# Volume per atom and density of crystals of space group Amm2 that contain oxygen

The following table summarizes the volume per atom and density of 7 crystals of space group Amm2 that contain oxygen, as calculated with UPET at the PET-OMat-S level. Unlike the other columns, the mean atomic mass is determined by the composition alone and was not calculated.

```
crystal    volume per atom (Å³)  mean atomic mass (u)  density (g/cm³)
BaTiO3                    13.59                 46.64            5.700
Sr2ZrTiO6                 13.67                 41.03            4.985
Ba2VSbO6                  24.96                 54.34            3.615
ZrHf3O8                   11.32                 62.89            9.222
Hf3SiO8                   11.05                 57.63            8.662
Mg2CrSO8                  12.12                 21.72            2.976
WSiO5                     11.95                 41.70            5.794
```

In most cases, the density is lower where the volume per atom is larger. This tendency does not hold for Sr2ZrTiO6 and Mg2CrSO8. Although Sr2ZrTiO6 has the larger volume per atom of the two (13.67 Å³ against 12.12 Å³), its density, 4.985 g/cm³, is higher than that of Mg2CrSO8, 2.976 g/cm³. Since the density is the mean atomic mass divided by the volume per atom, the larger volume per atom of Sr2ZrTiO6 is compensated by its heavier atoms. With a mean atomic mass of 41.03 u against 21.72 u for Mg2CrSO8, Sr2ZrTiO6 is therefore the denser of the two. A similar volume per atom does not imply a similar density, as shown by Mg2CrSO8 (12.12 Å³, 2.976 g/cm³) and WSiO5 (11.95 Å³, 5.794 g/cm³).